## Mean nearest-neighbour distance and density of states near the Fermi level of crystals of the CsCl type

Using GPAW with LDA, mean nearest-neighbour distance and density of states near the Fermi level were calculated for 14 crystals of the CsCl type. The table gives the results.

\begin{tabular}{lrr}
\hline
crystal & mean nearest-neighbour distance (Å) & DOS within 0.2 eV of the Fermi level (states/eV per atom) \\
\hline
TiOs & 2.63 & 0.21 \\
MgTl & 3.08 & 0.36 \\
GaRh & 2.58 & 0.41 \\
LuAu & 2.98 & 0.47 \\
AlSb & 3.02 & 0.51 \\
GaSb & 3.04 & 0.52 \\
YRh & 2.90 & 0.53 \\
GaBi & 3.13 & 0.55 \\
InSb & 3.20 & 0.57 \\
ZrRh & 2.80 & 0.90 \\
ZrPt & 2.85 & 0.98 \\
MgSc & 3.04 & 1.26 \\
FeRh & 2.54 & 1.30 \\
TiNi & 2.54 & 1.33 \\
\hline
\end{tabular}

Series with one element replaced by the next heavier one in its group: AlSb 3.02 Å, GaSb 3.04 Å, InSb 3.20 Å. The mean nearest-neighbour distance increases at each step. Within this set, the mean nearest-neighbour distance cannot be read off from the density of states near the Fermi level.